# Computed elastic constant C33, Debye temperature, minimum optical phonon frequency and maximum zone-centre phonon frequency without LO shift for crystals that contain sulfur

For each of 9 crystals that contain sulfur, the table shows the elastic constant C33, Debye temperature, minimum optical phonon frequency and maximum zone-centre phonon frequency without LO shift. These are calculated values (r2SCAN, GPAW 26.7.0).

```
crystal            C33 (GPa)  elastic Debye temperature (K)  min. optical phonon at Γ (cm⁻¹)  max. phonon at Γ, no LO shift (cm⁻¹)
Zn3HgSe2S2 (P3m1)        129                          251.4                             28.2                                   335
Hg3TeSeS (P3m1)           77                          138.1                             14.0                                   238
PdS (P4_2/mmc)           243                          237.9                            108.7                                   410
PtS (P4_2/mmc)           323                          238.0                            107.8                                   475
Y4As2S3 (P-6m2)          131                          310.9                            -74.8                                   376
Hg3Se2S (I-4m2)           61                          145.6                             11.7                                   229
Hg3TeS2 (P3m1)            80                          139.7                             10.7                                   267
Zn2HgTe2S (P3m1)         102                          194.7                             22.5                                   302
Mg3HgSe2S2 (P3m1)         90                          234.9                             29.1                                   366
```

The range of Debye temperature runs from 138.1 K for Hg3TeSeS up to 310.9 K for Y4As2S3. There is a clear tendency here. Where the elastic constant C33 is higher, the Debye temperature is usually higher too. The tendency does not hold for PdS and Zn3HgSe2S2. With 243 GPa, PdS has a higher elastic constant C33 than Zn3HgSe2S2 (129 GPa), while its Debye temperature, 237.9 K, is lower than that of Zn3HgSe2S2 (251.4 K). Crystals that contain tellurium (3 of them) average 157.5 K in Debye temperature, against 236.4 K for the remainder.

Negative values in the table are imaginary frequencies. Where one shows up, the structure is not stable as given.